We calculated the transverse speed of sound and shear modulus of 19 crystals that contain copper with PET-OMAD-S in UPET 0.3.1, and the results are listed below.

\begin{tabular}{lrr}
\hline
crystal & transverse speed of sound (km/s) & shear modulus (GPa) \\
\hline
CuRu3 (P-6m2) & 3.31 & 128.09 \\
Be3Cu (C2/m) & 4.22 & 77.41 \\
Sc3Cu2AuSi3 (Amm2) & 3.42 & 74.93 \\
Cu2AgPt (R-3m) & 2.09 & 56.78 \\
Ga2InCu3O6 (C2/m) & 2.89 & 53.13 \\
La2Al4Cu3Ag3 (Amm2) & 2.43 & 40.70 \\
YInCu2 (Heusler) & 2.16 & 36.76 \\
MgCuSb (half-Heusler) & 2.48 & 36.76 \\
CuGePS (R3m) & 2.86 & 36.62 \\
SrZn4Cu (Cmmm) & 2.31 & 35.41 \\
Sc4CuAg3 (Im-3m) & 2.32 & 33.92 \\
CuPtSb2 (P-3m1) & 1.79 & 33.56 \\
Ga2CuPSe2 (I-4m2) & 2.54 & 33.43 \\
TiCu (R-3m) & 2.11 & 29.76 \\
Cu2ZnSnSe4 (I-42m) & 2.05 & 24.07 \\
Cu2HgPbSeS3 (Cc) & 1.55 & 15.97 \\
Li3Cu (Cu3Au type) & 2.25 & 11.89 \\
CuBr (wurtzite) & 1.34 & 9.80 \\
In4Cu (Ccce) & 0.92 & 6.52 \\
\hline
\end{tabular}

Looking down the transverse speed of sound column, the largest value belongs to Be3Cu (4.22 km/s) and the smallest to In4Cu (0.92 km/s). As a rule of thumb, the shear modulus tends to be higher where the transverse speed of sound is higher. There are exceptions. Ga2CuPSe2 goes against this: its transverse speed of sound is higher than that of Cu2AgPt (2.54 km/s against 2.09 km/s), yet its shear modulus is lower (33.43 GPa against 56.78 GPa).